For 9 crystals that contain oxygen, the band gaps were calculated with HSE06, using VASP 6.6.1. The values are collected below. Structural relaxation was done first, with PBEsol, and the calculations here were run on the resulting structures. The mean atomic mass is read off the formula, so it does not depend on the calculations.

```
crystal            structure  band gap (eV)  mean atomic mass (u)
Mg2Pt3O8              P6_3mc           2.92                  58.6
BaTi2PbO6                R3m           3.52                  53.6
ZrGeO3      cubic perovskite           2.50                  42.4
Mg4GaCuO6               P2/m           2.12                  27.2
BaSr2Ti3O9            P4/mmm           3.27                  40.0
Na3SbO4                I-43m           3.87                  31.8
CrAgO2                  C2/m           3.03                  48.0
LaY3Al4O12             Im-3m           4.53                  35.3
TiSn3O8                  R-3           3.58                  44.3
```

No crystal here has a band gap above that of LaY3Al4O12, which is 4.53 eV, and none has one below that of Mg4GaCuO6, which is 2.12 eV. Knowing the band gap of a crystal in this set says little about its mean atomic mass.